Table of minimum direct gaps: crystals of space group Cmcm

Calculations with LAK in VASP give the minimum direct gaps of the 8 crystals of space group Cmcm collected in the table. All structures had first been relaxed with PBEsol, and the calculations were then done on them. Unlike the other columns, the mean atomic mass was not calculated but taken from the formula.

```
crystal  minimum direct gap (eV)  mean atomic mass (u)
MgSO4                        6.6                 20.06
MgWO4                        5.2                 45.36
MgMoO4                       4.4                 30.71
NaVZnO4                      3.8                 29.04
CaAgPO4                      3.6                 34.70
CsCu2I3                      2.9                106.78
MgCrO4                       2.3                 23.38
Ca3VN3                       1.3                 30.46
```

Ordering the crystals by mean atomic mass does not bring any evident order to their minimum direct gap.